**Table of minimum direct gap and maximum atomic spin moment for crystals of space group R3**

The table lists the minimum direct gap and maximum atomic spin moment of 6 crystals of space group R3, calculated with HSE06 in VASP. All structures come from an earlier relaxation with PBE. Mean atomic masses come from the chemical formulas, not from the calculations.

```
crystal    mean atomic mass (u)  minimum direct gap (eV)  max. spin moment of an atom (μB)
ScFe2BiO6                 46.16                     3.01                              4.14
LaFe2BiO6                 55.56                     3.29                              4.13
HfMn2SnO6                 50.31                     3.36                              4.56
ZrMn2SnO6                 41.58                     3.43                              4.55
HfTiMn2O6                 43.22                     3.65                              4.57
ZrTiMn2O6                 34.50                     3.71                              4.57
```

At 3.71 eV, the minimum direct gap of ZrTiMn2O6 is the largest in the table. That of ScFe2BiO6, at 3.01 eV, is the smallest. The minimum direct gap and the maximum atomic spin moment mostly rise together across the table. LaFe2BiO6 has a larger minimum direct gap than ScFe2BiO6 (3.29 eV against 3.01 eV). Its maximum atomic spin moment, at 4.13 μB, is nevertheless smaller than the 4.14 μB of ScFe2BiO6.